Crystals of space group Amm2: formation energy and density

For 12 crystals of space group Amm2, the formation energy and density were calculated with PBEsol, using VASP. The results are given in the following table. Values of the mean atomic mass were taken from the chemical formula and did not come from the calculations.

| crystal | formation energy (eV/atom) | density (g/cm³) | mean atomic mass (u) |
|---|---|---|---|
| Si5Ge2Sn | 0.07 | 3.8 | 50.5 |
| NiCu4AgSn2 | -0.01 | 9.5 | 82.3 |
| AgAu2Sn | -0.08 | 14.0 | 155.1 |
| CoRu5Si2Ge | -0.24 | 9.8 | 77.0 |
| Lu2AlGaB8 | -0.41 | 7.5 | 44.4 |
| Pd2Ir3RuSi3 | -0.48 | 12.9 | 108.3 |
| Y4Mg2GeSb3 | -0.84 | 5.6 | 84.2 |
| YZrPt2 | -1.12 | 11.9 | 142.6 |
| CsKPb2Br6 | -1.38 | 4.6 | 106.6 |
| Zr3HfCN3 | -1.75 | 8.8 | 63.3 |
| MgV2O6 | -2.47 | 2.8 | 24.7 |
| Ba2TaBiO6 | -2.50 | 7.6 | 76.1 |

Crystals with a higher density generally also had a higher mean atomic mass. A comparison of Zr3HfCN3 and CsKPb2Br6 gave a contrary result: Zr3HfCN3 had a higher density (8.8 g/cm³, against 4.6 g/cm³ for CsKPb2Br6), but its mean atomic mass was lower (63.3 u, against 106.6 u). The heavier atoms of CsKPb2Br6 were outweighed by the space they occupied, 38.3 Å³ per atom against 11.9 Å³ for Zr3HfCN3, and this made CsKPb2Br6 the less dense crystal. The density was highest for AgAu2Sn, at 14.0 g/cm³, and lowest for MgV2O6, at 2.8 g/cm³.